The density and volume per atom given below for 8 crystals of space group P-42_1m were obtained from SevenNet-0 calculations performed with SevenNet 0.13.0. Unlike the other columns, the mean atomic mass is obtained from the formula alone and not from the calculations.

```
crystal,density (g/cm³),mean atomic mass (u),volume per atom (Å³)
SiGeO4,5.159,27.45,8.8
Y2Si3N4O3,4.194,30.51,12.1
NbAlO4,4.584,30.65,11.1
HfVO4,6.990,48.90,11.6
ZrHfO4,7.090,55.62,13.0
HfNbO4,7.373,55.90,12.6
WO3,6.657,57.96,14.5
HfSnO4,7.873,60.20,12.7
```

WO3 shows the largest volume per atom of all entries, 14.5 Å³. At the other end of the range lies SiGeO4, with 8.8 Å³. In most cases, a crystal whose mean atomic mass is higher also has a volume per atom that is larger. NbAlO4 and Y2Si3N4O3 provide a counterexample. The mean atomic mass of NbAlO4 is higher (30.65 u against 30.51 u), but the volume per atom of NbAlO4 is smaller (11.1 Å³ against 12.1 Å³).